This entry records calculated mean nearest-neighbour distance and density of states near the Fermi level for 11 crystals of space group I4/mmm. All values were obtained with SCAN as implemented in VASP 6.6.1.

\begin{tabular}{lrr}
\hline
crystal & mean nearest-neighbour distance (Å) & DOS within 0.2 eV of the Fermi level (states/eV per atom) \\
\hline
CaSi2 & 2.4338 & 0.360 \\
CaNi2Si2 & 2.4353 & 0.535 \\
LuIr2Si2 & 2.4910 & 0.291 \\
YPd2Si2 & 2.5324 & 0.459 \\
Th2BiN2 & 2.6091 & 0.163 \\
BaRh2As2 & 2.6263 & 0.617 \\
CaPd2Ge2 & 2.6442 & 0.482 \\
HfSi2 & 2.6587 & 0.585 \\
TaAl3 & 2.7031 & 0.153 \\
TaAl2Ni & 2.7183 & 0.720 \\
TlCu2Te2 & 2.7859 & 0.304 \\
\hline
\end{tabular}

The table does not suggest any clear connection between the mean nearest-neighbour distance and the density of states near the Fermi level.